This table holds the density and volume per atom that I calculated for 13 crystals of space group Pm-3m. The calculations were done with BLYP in the unnamed plane-wave code.

```
crystal	density (g/cm³)	volume per atom (Å³)
Sc	2.77	26.96
Mn	7.36	12.40
Fe	7.60	12.20
As	5.59	22.27
Ca	1.46	45.55
Ir	17.80	17.93
Al	2.07	21.67
Ru	10.07	16.66
V	5.57	15.19
Pt	16.87	19.21
K	0.73	89.13
Sn	6.17	31.97
Na	0.92	41.53
```

- As a rule, the volume per atom is smaller where the density is higher, though not in every case.
- Ir and Mn are an exception. Ir has the higher density (17.80 g/cm³ against 7.36 g/cm³). Yet its volume per atom is larger, at 17.93 Å³ against 12.40 Å³.
- Although the atoms of Ir take up more room than those of Mn, Ir is the denser of the two. This follows from the mean atomic mass, which is 192.22 u for Ir and 54.94 u for Mn. Since density is that mass over the volume per atom, the heavier atoms outweigh the extra volume.
- The largest volume per atom in the table belongs to K (89.13 Å³), the smallest to Fe (12.20 Å³).